For 6 crystals of space group C2/c that contain chlorine, the table reports formation energies as obtained from calculations with PBEsol. These calculations were carried out in SIESTA 5.4.2. Unlike the other columns, the mean atomic mass comes from the formula alone.

```
crystal	mean atomic mass (u)	formation energy (eV/atom)
Na3I2Cl	59.70	-1.67
Na3ICl2	44.46	-1.81
Na2Co3P2Cl2	39.51	-0.48
Na2Ni3P2Cl2	39.43	-0.61
Na2Fe3P2Cl2	38.48	-0.42
Na2Mn3P2Cl2	38.18	-0.48
```

Across the table, the formation energy is highest for Na2Fe3P2Cl2 and lowest for Na3ICl2. The two values are -0.42 eV/atom and -1.81 eV/atom. Where the formation energy is higher, the mean atomic mass is usually lower. Na3I2Cl runs against this tendency when compared with Na3ICl2. Its formation energy is higher, with -1.67 eV/atom as opposed to -1.81 eV/atom. Its mean atomic mass, however, is higher, with 59.70 u as opposed to 44.46 u.